## Crystals that contain platinum compared by Fermi velocity, maximum atomic spin moment and degree of spin polarisation near the Fermi level

The table lists Fermi velocity, maximum atomic spin moment and degree of spin polarisation near the Fermi level for 10 crystals that contain platinum, calculated with r2SCAN in VASP. Geometries come from an earlier relaxation with PBE.

```
crystal     structure  mean Fermi velocity (×10⁵ m/s)  max. spin moment of an atom (μB)  degree of spin polarisation (%)
DyPtBi   half-Heusler                           0.514                              4.72                               94
Fe2PdPt          P4mm                           4.667                              3.15                               43
FeCoPt           I4mm                           4.465                              3.11                               55
Fe2Pt       CdI2 type                           3.924                              3.02                               60
Fe2CoPt          P2/m                           3.299                              3.02                               66
VPt3       Cu3Au type                           3.117                              1.72                               59
NiPt           P4/mmm                           3.994                              0.93                               63
Ni2PdPt          P4mm                           3.571                              0.87                               62
Ni2Pt       CdI2 type                           3.353                              0.86                               72
NiPt           P4/nmm                           3.642                              0.85                               57
```

The maximum atomic spin moment ranges from 0.85 μB for NiPt (P4/nmm) to 4.72 μB for DyPtBi. No consistent trend links maximum atomic spin moment and degree of spin polarisation near the Fermi level in these data. Mean maximum atomic spin moment: 0.88 μB for the 4 crystals that contain nickel, 3.12 μB for the remaining ones.